Calculations with SevenNet-l3i5, performed in SevenNet, provide the density and mean nearest-neighbour distance of the 13 crystals that contain nitrogen gathered in the following table. The mean atomic mass simply reflects the formula of each crystal and is not a calculated result.

```
crystal,structure,density (g/cm³),mean nearest-neighbour distance (Å),mean atomic mass (u)
Cr2MoN3,P-62c,7.54,2.078,40.33
Y2ScGaN4,I4/mmm,5.54,2.322,43.56
In5As4N,Cm,5.65,2.486,88.78
TaMoN,P4/nmm,12.83,2.199,96.97
GaInN2,P4/mmm,7.57,2.260,53.14
AlGaN2O8,C2,3.10,1.451,21.06
GaInSbN,R3m,5.90,2.210,80.08
Sc4AlN5,R-3m,4.22,2.203,27.68
ZrHfTi2N4O2,P1,6.39,1.970,45.35
AlMoN2,P3m1,5.43,1.932,37.74
HfVN2,Pmmn,10.30,2.153,64.36
NbAlN2,P-6,5.60,2.026,36.98
Ca3SnN,Pm-3m,3.57,2.654,50.59
```

The highest density in the table belongs to TaMoN (12.83 g/cm³), and the lowest to AlGaN2O8 (3.10 g/cm³). Crystals with a higher mean atomic mass tend to have a higher density as well.

Among the departures from this tendency is Ca3SnN. Its mean atomic mass of 50.59 u exceeds the 36.98 u of NbAlN2, whereas its density (3.57 g/cm³) is lower than the 5.60 g/cm³ found for NbAlN2. The atoms of Ca3SnN take up more room than those of NbAlN2, at 23.6 Å³ against 11.0 Å³ per atom. Because density is mean atomic mass over volume per atom, this is why Ca3SnN is less dense even though its atoms are heavier. The mean density is 8.60 g/cm³ among the 3 crystals that contain molybdenum and 5.78 g/cm³ among the remaining ones.